# Crystals that contain lead: calculated densities of states near the Fermi level

In the table below are the densities of states near the Fermi level of 13 crystals that contain lead. These values were not taken from elsewhere but calculated by us with PBE in FLEUR MaX-R8.1. Structural relaxation had already been carried out with PBEsol before these values were calculated. The mean atomic mass depends only on the formula, so it is not an outcome of the calculations.

```json
[
  {"crystal": "SrSc2PbO6", "structure": "P4/mmm", "DOS within 0.2 eV of the Fermi level (states/eV per atom)": 1.0, "mean atomic mass (u)": 48.1},
  {"crystal": "Si4Ge2PbC3", "structure": "I-4m2", "DOS within 0.2 eV of the Fermi level (states/eV per atom)": 0.1, "mean atomic mass (u)": 50.1},
  {"crystal": "BePbS2", "structure": "R-3m", "DOS within 0.2 eV of the Fermi level (states/eV per atom)": 0.1, "mean atomic mass (u)": 70.1},
  {"crystal": "TiRePb2O6", "structure": "Fm-3m", "DOS within 0.2 eV of the Fermi level (states/eV per atom)": 0.4, "mean atomic mass (u)": 74.4},
  {"crystal": "Cd4PbS5", "structure": "I4/mmm", "DOS within 0.2 eV of the Fermi level (states/eV per atom)": 0.1, "mean atomic mass (u)": 81.7},
  {"crystal": "Sc3Pb", "structure": "I4/mmm", "DOS within 0.2 eV of the Fermi level (states/eV per atom)": 1.4, "mean atomic mass (u)": 85.5},
  {"crystal": "Ge7Pb", "structure": "P3m1", "DOS within 0.2 eV of the Fermi level (states/eV per atom)": 0.1, "mean atomic mass (u)": 89.5},
  {"crystal": "Fe3Pb", "structure": "Fm-3m", "DOS within 0.2 eV of the Fermi level (states/eV per atom)": 0.9, "mean atomic mass (u)": 93.7},
  {"crystal": "SnPbPCl", "structure": "R3m", "DOS within 0.2 eV of the Fermi level (states/eV per atom)": 0.1, "mean atomic mass (u)": 98.1},
  {"crystal": "Cd2Pb2TeSe2S", "structure": "P4/mmm", "DOS within 0.2 eV of the Fermi level (states/eV per atom)": 0.2, "mean atomic mass (u)": 119.6},
  {"crystal": "BaAg2Pb", "structure": "R-3m", "DOS within 0.2 eV of the Fermi level (states/eV per atom)": 0.3, "mean atomic mass (u)": 140.1},
  {"crystal": "Y2Cd3Pb3", "structure": "P-6m2", "DOS within 0.2 eV of the Fermi level (states/eV per atom)": 0.5, "mean atomic mass (u)": 142.1},
  {"crystal": "LaPb2", "structure": "P6/mmm", "DOS within 0.2 eV of the Fermi level (states/eV per atom)": 0.7, "mean atomic mass (u)": 184.4}
]
```

We see no clear relation between the density of states near the Fermi level and the mean atomic mass in this table. For the rest of the table the mean density of states near the Fermi level is 0.6 states/eV per atom, whereas for the 3 crystals that contain sulfur it is 0.1 states/eV per atom.